For 20 point defects in crystals that contain nickel, the table reports the distance to the site's neighbours and density of states near the Fermi level. All entries come from PBEsol calculations that we run in the unnamed plane-wave code.

<table>
<tr><th>crystal</th><th>crystal structure</th><th>defect</th><th>mean distance to neighbours (Å)</th><th>DOS within 0.4 eV of the Fermi level (states/eV per atom)</th></tr>
<tr><td>FeNi</td><td>C2</td><td>5.56% Co</td><td>2.47</td><td>1.0</td></tr>
<tr><td>MnFeCo2Ni4</td><td>Pmm2</td><td>12.5% Cu</td><td>2.49</td><td>1.0</td></tr>
<tr><td>Fe4Ni7Pt5</td><td>P-4m2</td><td>10% Ag</td><td>2.60</td><td>0.9</td></tr>
<tr><td>Fe2Ni3Pt3</td><td>Pmm2</td><td>16.7% Pd</td><td>2.64</td><td>0.9</td></tr>
<tr><td>TiCdNi</td><td>P-62m</td><td>11.1% Au</td><td>2.80</td><td>0.9</td></tr>
<tr><td>Fe3Ni8Pt</td><td>Pmmm</td><td>12.5% Co</td><td>2.47</td><td>0.8</td></tr>
<tr><td>Ni2Cu3</td><td>R-3m</td><td>25% Pt</td><td>2.62</td><td>0.8</td></tr>
<tr><td>ZrNi2Si2</td><td>I4/mmm</td><td>10% Ga</td><td>2.33</td><td>0.6</td></tr>
<tr><td>Sc5Co4Ni</td><td>P4/mmm</td><td>Zn-doped, cell of 40 atoms</td><td>2.73</td><td>0.6</td></tr>
<tr><td>Al3CoNi2</td><td>P-3m1</td><td>8.33% Au</td><td>2.59</td><td>0.6</td></tr>
<tr><td>Ta2Ni3</td><td>P4/nmm</td><td>V-doped, cell of 40 atoms</td><td>2.51</td><td>0.5</td></tr>
<tr><td>Al4NiIr2Ru</td><td>R-3m</td><td>25% Fe</td><td>2.56</td><td>0.5</td></tr>
<tr><td>ThNi2Ge2</td><td>I4/mmm</td><td>25% Sb, +0.75% biaxial strain in the (001) plane</td><td>2.57</td><td>0.5</td></tr>
<tr><td>AlNi</td><td>CsCl type</td><td>3.12% Ga</td><td>2.48</td><td>0.5</td></tr>
<tr><td>NiCuPdSn</td><td>Pmmm</td><td>12.5% Ag</td><td>2.73</td><td>0.5</td></tr>
<tr><td>ZrNi3</td><td>P6_3/mmc</td><td>Cu-doped, cell of 24 atoms</td><td>2.62</td><td>0.4</td></tr>
<tr><td>CoNiSi2</td><td>Pmn2_1</td><td>12.5% Sb, −1.5% biaxial strain in the (100) plane</td><td>2.54</td><td>0.3</td></tr>
<tr><td>Ni2SiGe</td><td>P2_1/m</td><td>6.25% Co</td><td>2.50</td><td>0.3</td></tr>
<tr><td>Co3Ni2Si10</td><td>C2/m</td><td>Bi-doped, cell of 45 atoms</td><td>2.48</td><td>0.2</td></tr>
<tr><td>CoNi3Si8</td><td>Cmmm</td><td>12.5% Ge</td><td>2.56</td><td>0.2</td></tr>
</table>

TiCdNi with 11.1% Au has the largest distance to the site's neighbours in the table (2.80 Å), and ZrNi2Si2 with 10% Ga has the smallest distance to the site's neighbours (2.33 Å). The entries do not reveal a consistent dependence of the distance to the site's neighbours on the density of states near the Fermi level.